The entries in the table are the work function, density of states near the Fermi level, surface energy and mean nearest-neighbour distance of 9 films with (110) faces, computed with PBE in Quantum ESPRESSO.

| crystal | crystal structure | film | work function (eV) | DOS within 0.2 eV of the Fermi level (states/eV per atom) | surface energy (J/m²) | mean nearest-neighbour distance (Å) |
|---|---|---|---|---|---|---|
| LiAg(110) | CsCl type | 6.7 Å | 3.632 | 0.300 | 0.6 | 2.70 |
| Zn2NiCu(110) | P4/mmm | 5.8 Å | 4.446 | 0.512 | 1.4 | 2.49 |
| RuSi(110) | CsCl type | 8.3 Å | 4.880 | 0.432 | 1.7 | 2.49 |
| NiCu(110) | CsCl type | 10.0 Å | 4.929 | 1.388 | 1.8 | 2.43 |
| MnFeCoPt(110) | P4mm | 6.1 Å | 4.763 | 0.636 | 1.9 | 2.49 |
| Fe2CoNi(110) | P4/mmm | 6.2 Å | 4.768 | 0.888 | 2.0 | 2.41 |
| WSi2(110) | I4/mmm | 4.6 Å | 4.384 | 0.747 | 2.2 | 2.55 |
| Nb6C5(110) | C2/m | 4.5 Å | 3.382 | 0.723 | 2.8 | 2.08 |
| IrRu(110) | P4/mmm | 5.7 Å | 5.120 | 1.442 | 3.1 | 2.65 |

On the whole, the density of states near the Fermi level is higher where the surface energy is higher. Nb6C5(110) and NiCu(110) go against this trend. Nb6C5(110) has the higher surface energy of the two (2.8 J/m² against 1.8 J/m²), yet its density of states near the Fermi level, 0.723 states/eV per atom, is lower than that of NiCu(110), 1.388 states/eV per atom. Of the crystals listed, IrRu(110) has the highest density of states near the Fermi level, 1.442 states/eV per atom, and LiAg(110) the lowest, 0.300 states/eV per atom.